Crystals that contain antimony compared by maximum zone-centre phonon frequency without LO shift and effective hole mass

The values of maximum zone-centre phonon frequency without LO shift and effective hole mass in this table are calculated, not measured. They come from PBEsol runs in the unnamed code for 9 crystals that contain antimony.

| crystal | structure | max. phonon at Γ, no LO shift (cm⁻¹) | hole mass (mₑ) |
|---|---|---|---|
| Ga6SbAsP4 | C222 | 357 | 0.16 |
| Li9BiSb2 | Immm | 399 | 0.25 |
| LiLuRhSb | F-43m | 353 | 0.28 |
| Al6SbAsP4 | C222 | 423 | 0.31 |
| LiYRhSb | F-43m | 344 | 0.31 |
| LiScRhSb | F-43m | 379 | 0.38 |
| Na2BiSbO4 | C2 | 564 | 0.93 |
| K2BiSbO4 | C2 | 579 | 1.47 |
| Cs2BiSbO4 | C2 | 589 | 3.53 |

The maximum zone-centre phonon frequency without LO shift and the effective hole mass tend to rise together. Some crystals do not follow this. Li9BiSb2 and LiYRhSb do not fit the tendency. The maximum zone-centre phonon frequency without LO shift is 399 cm⁻¹ for Li9BiSb2 and 344 cm⁻¹ for LiYRhSb. The effective hole mass is 0.25 mₑ for Li9BiSb2 and 0.31 mₑ for LiYRhSb, so the effective hole mass of Li9BiSb2 is smaller. Averaged over the 3 crystals that contain oxygen, the effective hole mass is 1.98 mₑ. Averaged over all others, it is 0.28 mₑ. The largest effective hole mass here is 3.53 mₑ, for Cs2BiSbO4. The smallest is 0.16 mₑ, for Ga6SbAsP4.